Films that contain calcium: ionisation energy and band gap

This screening covers 9 films that contain calcium. For each crystal, the ionisation energy and band gap were computed at the PBE level using Quantum ESPRESSO 7.5.

```
crystal         crystal structure                   film  ionisation energy (eV)  band gap (eV)
Ca4ZnO5(110)                 I4/m                 10.6 Å                    3.63           2.23
CaO(001)                rock salt                  9.7 Å                    4.06           2.88
CaPbB4C4(100)                I422                  5.4 Å                    4.62           0.77
Ba2CaMoO6(110)              Fm-3m                  9.0 Å                    5.16           1.94
Ca2HF3(010)                     –  8 Å, H at the surface                    5.40           3.23
KCaCO3F(11-20)              P-6m2                 10.3 Å                    5.69           3.98
CaMoO4(001)                I4_1/a                 11.6 Å                    7.48           3.30
CaTa2O6(100)             P4_2/mnm                  7.4 Å                    7.65           3.23
CaF2(010)                    Pnma                  5.5 Å                    8.54           6.75
```

- There is a tendency for band gap and ionisation energy to move in the same direction. Crystals with a larger band gap mostly show a higher ionisation energy.
- The trend does not hold for Ca4ZnO5(110) and CaPbB4C4(100). Ca4ZnO5(110) has a larger band gap than CaPbB4C4(100) (2.23 eV and 0.77 eV). Its ionisation energy of 3.63 eV is still lower than the 4.62 eV of CaPbB4C4(100).
- The ionisation energy of CaF2(010) is the highest in this set, at 8.54 eV. At the other end, Ca4ZnO5(110) has an ionisation energy of 3.63 eV.